Using GAM in VASP 6.6.1, the density, mean nearest-neighbour distance and density of states near the Fermi level were calculated for 7 crystals that contain tantalum, and these values make up the table below. The mean atomic mass in the table is not a result of the calculations, since it follows directly from the chemical formula.

| crystal | density (g/cm³) | mean nearest-neighbour distance (Å) | mean atomic mass (u) | DOS within 0.2 eV of the Fermi level (states/eV per atom) |
|---|---|---|---|---|
| TaPt2 (I4/mmm) | 19.3 | 2.765 | 190 | 0.451 |
| TaPt (CsCl type) | 18.3 | 2.808 | 188 | 1.392 |
| Ta4W (I4/m) | 16.9 | 2.798 | 182 | 1.004 |
| Ta2CuRu (Cmmm) | 14.0 | 2.755 | 132 | 0.752 |
| KBaTa2O6 (Fm-3m) | 7.7 | 2.211 | 63 | 0.185 |
| TaAl3Ni2 (P4/mmm) | 7.8 | 2.552 | 63 | 0.388 |
| Ba2TaFeO6 (P4/mmm) | 7.1 | 2.170 | 61 | 0.184 |

The density ranges from 7.1 g/cm³ for Ba2TaFeO6, which has the lowest density, up to 19.3 g/cm³ for TaPt2, which has the highest density. The density and the mean atomic mass appear to be linked, since a higher density generally comes with a higher mean atomic mass in this set.